This table shows the electron affinity, mean nearest-neighbour distance, minimum direct gap and ionisation energy of 7 films that contain vanadium. None of the values is measured: all were calculated in Quantum ESPRESSO with PBEsol.

| crystal | crystal structure | film | electron affinity (eV) | mean nearest-neighbour distance (Å) | minimum direct gap (eV) | ionisation energy (eV) |
|---|---|---|---|---|---|---|
| Na3VO4(100) | I-42m | 10.0 Å | 2.53 | 1.910 | 2.79 | 5.319 |
| VGaS4(110) | Cmcm | 5.6 Å | 3.80 | 2.139 | 0.89 | 4.686 |
| YVO4(001) | I4_1/a | 8.3 Å | 4.50 | 1.808 | 2.79 | 7.287 |
| V2CdO6(010) | C2/m | 5.3 Å | 4.88 | 1.748 | 2.15 | 7.017 |
| MgV2O6(010) | C2/m | 3.5 Å | 4.92 | 1.720 | 2.52 | 7.426 |
| VBS4(100) | I-4 | 5.1 Å | 5.45 | 1.980 | 0.43 | 5.881 |
| V2O5(010) | Pmmn | 17.3 Å | 5.62 | 1.688 | 1.55 | 6.678 |

If we compare the mean nearest-neighbour distance with the ionisation energy, we see a general tendency for a larger mean nearest-neighbour distance to come with a lower ionisation energy. The tendency is not without exceptions. Compare YVO4(001) with V2O5(010): the mean nearest-neighbour distance of YVO4(001), 1.808 Å, is larger than the 1.688 Å of V2O5(010), and yet the ionisation energy of YVO4(001), 7.287 eV, is higher than that of V2O5(010), 6.678 eV. Among the crystals in the table, VGaS4(110) has the largest mean nearest-neighbour distance (2.139 Å), and V2O5(010) has the smallest mean nearest-neighbour distance (1.688 Å).